Maximum gap near the Fermi level and maximum atomic spin moment calculated for point defects in crystals that contain molybdenum

The table lists the maximum gap near the Fermi level and maximum atomic spin moment of 11 point defects in crystals that contain molybdenum, as calculated with HSE06 in the unnamed plane-wave code. The calculations were performed on structures previously relaxed at the r2SCAN level.

```
crystal    crystal structure                                            defect  max. gap near the Fermi level (eV)  max. spin moment of an atom (μB)
SrMoO4                I4_1/a                         K-doped, cell of 48 atoms                               4.971                             0.104
ZnMoO4                     –                 Li-doped, sheet, cell of 36 atoms                               3.982                             0.236
CaMoO4                I4_1/a                         V-doped, cell of 48 atoms                               3.838                             0.251
Ba3MoO6                 C2/m                        Lu-doped, cell of 40 atoms                               2.553                             0.309
MgMoO4                  C2/m                        In-doped, cell of 24 atoms                               3.762                             0.414
Sr2ZnMoO6               I4/m         O vacancy (6-fold site), cell of 29 atoms                               1.990                             0.508
Ba2CaMoO6               I4/m                      Ba vacancy, cell of 29 atoms                               1.714                             0.706
Na2MoO4               spinel                      Mo vacancy, cell of 27 atoms                               3.017                             1.388
NiMoO4                  P2/c                        Ga-doped, cell of 24 atoms                               2.152                             1.726
MoBiF6                   R-3               Mo-on-Bi antisite, cell of 32 atoms                               3.303                             2.075
CoMoTeO6                   –  O vacancy (1-fold site), sheet, cell of 35 atoms                               1.793                             2.696
```

Where the maximum atomic spin moment is larger, the maximum gap near the Fermi level is, as a rule, smaller. This tendency is not followed by the Mo-on-Bi antisite in MoBiF6 and the O vacancy in Sr2ZnMoO6. Although the Mo-on-Bi antisite in MoBiF6 has the larger maximum atomic spin moment (2.075 μB against 0.508 μB), its maximum gap near the Fermi level is larger (3.303 eV against 1.990 eV). Also inconsistent with the tendency are the values for Ga-doped NiMoO4 and the Ba vacancy in Ba2CaMoO6. The maximum gap near the Fermi level of Ga-doped NiMoO4 is larger (2.152 eV against 1.714 eV), even though Ga-doped NiMoO4 has the larger maximum atomic spin moment (1.726 μB against 0.706 μB).